# Computed gap between filled and empty levels and outward shift of the neighbours of selected point defects in crystals that contain beryllium

This table gives the gap between filled and empty levels and outward shift of the neighbours of 10 point defects in crystals that contain beryllium, as obtained from PBE calculations carried out in the unnamed code.

```
crystal	crystal structure	defect	gap between filled and empty levels (eV)	mean outward shift of neighbours (Å)
Zn3Be2Te3Se2	R3m	Te-on-Se antisite (next to 4 Be), cell of 30 atoms	0.9	0.132
Ca2Be4As3P	Cm	P-on-As antisite (site 3 of 3), cell of 50 atoms	0.6	-0.073
Be2Al3GaO8	Pm	Al vacancy (site 1 of 3), cell of 41 atoms	0.0	0.138
BaBe3O4	P-62c	Be vacancy (3-fold site), cell of 63 atoms	0.3	0.219
Be3CdTe2S2	R3m	Cd-on-Te antisite (site 1 of 2), cell of 32 atoms	0.2	0.151
Be4Se3S	P-43m	S vacancy, cell of 63 atoms	1.9	-0.084
BeF2	P3_121	Be vacancy, cell of 26 atoms	0.4	-0.054
BeS	zinc blende	Be vacancy, cell of 53 atoms	0.0	0.081
Be3CdHgSe5	Imm2	Se vacancy (site 5 of 5), cell of 49 atoms	1.3	0.571
RbBe2BO3F2	R32	Be vacancy, cell of 35 atoms	0.1	0.181
```

Among the crystals in the table, the Se vacancy in Be3CdHgSe5 has the largest outward shift of the neighbours (0.571 Å) and the S vacancy in Be4Se3S has the smallest outward shift of the neighbours (-0.084 Å). Knowing the gap between filled and empty levels of a crystal in this set tells one little about its outward shift of the neighbours.